**Computed Fermi velocity and volume per atom of crystals that contain nickel**

For 9 crystals that contain nickel we compute the Fermi velocity and volume per atom with PBEsol in GPAW 26.7.0. The table gives the values.

| crystal | structure | mean Fermi velocity (×10⁵ m/s) | volume per atom (Å³) |
|---|---|---|---|
| Co2NiCu | Pmm2 | 2.6 | 10.709 |
| CoNiPdPt | Pmmm | 2.6 | 12.816 |
| TaCoNiIr | Pmmm | 2.8 | 12.853 |
| NiSi | rock salt | 8.1 | 12.898 |
| NiPtRu2 | P4/mmm | 3.0 | 13.122 |
| AlNiRuW | F-43m | 2.9 | 13.247 |
| Al2Ni | CdI2 type | 6.3 | 13.539 |
| HfNbNi2 | P4/mmm | 3.1 | 14.782 |
| NiSn | R-3m | 5.3 | 16.425 |

The volume per atom spans from 10.709 Å³ for Co2NiCu to 16.425 Å³ for NiSn. Crystals with a larger volume per atom mostly have a higher Fermi velocity as well.

A comparison of HfNbNi2 and NiSi runs against this tendency. HfNbNi2 has the larger volume per atom of the two (14.782 Å³ against 12.898 Å³), while its Fermi velocity (3.1 ×10⁵ m/s) is lower than that of NiSi (8.1 ×10⁵ m/s). Close values of the volume per atom (12.816 Å³ for CoNiPdPt, 12.898 Å³ for NiSi) do not bring close values of the Fermi velocity, which are 2.6 ×10⁵ m/s and 8.1 ×10⁵ m/s. Averaging over the 3 crystals that contain cobalt, we obtain a volume per atom of 12.126 Å³. The remaining crystals average 14.002 Å³.